The table below lists the maximum shift of a host atom and defect formation energy of 13 point defects in crystals that contain fluorine, all calculated with SevenNet-0 in SevenNet.

| crystal | crystal structure | defect | max. shift of a host atom (Å) | defect formation energy (eV) |
|---|---|---|---|---|
| LuYF6 | Fm-3m | Y interstitial, cell of 33 atoms | 0.791 | 3.329 |
| CaF2 | fluorite | F vacancy, cell of 23 atoms | 0.040 | 6.867 |
| MgCdF4 | Cmmm | F vacancy (4-fold site), +1.5% biaxial strain in the (010) plane, cell of 23 atoms | 0.424 | 3.887 |
| AlF3 | Cmcm | Al vacancy (site 1 of 2), cell of 23 atoms | 0.275 | 3.446 |
| PbClF | P4/nmm | Pb vacancy, cell of 23 atoms | 0.270 | 4.595 |
| RbMgF3 | cubic perovskite | Mg vacancy, cell of 39 atoms | 0.180 | 11.187 |
| CdF2 | – | F vacancy, sheet, cell of 35 atoms | 0.419 | 3.830 |
| Ca2NF | R-3m | N vacancy, cell of 27 atoms | 0.189 | 2.857 |
| BaClF | P4/nmm | Ba interstitial, cell of 25 atoms | 1.902 | 2.735 |
| Y3SiF5 | P-62m | F vacancy (3-fold site), cell of 26 atoms | 0.221 | 5.812 |
| MgHgF4 | Cmmm | Li interstitial, −0.8% biaxial strain in the (100) plane, cell of 25 atoms | 0.454 | -3.289 |
| Ca3PbF8 | Pm-3m | Pb-on-Ca antisite, cell of 24 atoms | 0.109 | 4.758 |
| PbF2 | Pnma | F vacancy (3-fold site), cell of 23 atoms | 0.315 | 0.520 |

There is a tendency here: the larger the maximum shift of a host atom, the lower the defect formation energy. It does not hold for every pair. Not every pair follows this. The defect formation energy of the F vacancy in MgCdF4 (3.887 eV) is higher than that of the N vacancy in Ca2NF (2.857 eV), even though the F vacancy in MgCdF4 has a larger maximum shift of a host atom, 0.424 Å against 0.189 Å. The defects are neutral, and their energies are for atoms exchanged with the pure elements.